## Volume per atom and density of crystals of space group P4/mmm

The table lists the volume per atom and density of 12 crystals of space group P4/mmm, calculated with PBE in VASP 6.6.1. Unlike the other columns, the mean atomic mass needs no calculation beyond the formula. PBE usually gives volumes slightly larger than measured, and so densities slightly too low.

```
crystal,mean atomic mass (u),volume per atom (Å³),density (g/cm³)
Tm2I3,143.71,57.22,4.17
RbHg,143.03,67.97,3.50
YNbTl,128.73,32.98,6.48
Ga7As,70.37,19.30,6.06
TeF3,46.15,22.60,3.39
SnF3,43.93,14.41,5.06
GaSnH3,38.29,11.98,5.31
ZnBe3Se,34.28,13.73,4.15
MnSi4C,29.88,12.28,4.04
ScSi4O,28.88,19.38,2.48
B3As,26.84,9.72,4.58
Mg2C3,16.93,16.14,1.74
```

The largest volume per atom in the table belongs to RbHg (67.97 Å³), the smallest to B3As (9.72 Å³). Crystals with a higher mean atomic mass mostly have a larger volume per atom as well. GaSnH3 and Mg2C3 do not fit. The mean atomic mass is higher for GaSnH3 (38.29 u against 16.93 u), while the volume per atom of GaSnH3 is smaller (11.98 Å³ against 16.14 Å³). One more exception: for SnF3 the mean atomic mass is higher than for ScSi4O, 43.93 u compared with 28.88 u, but the volume per atom is smaller, 14.41 Å³ compared with 19.38 Å³.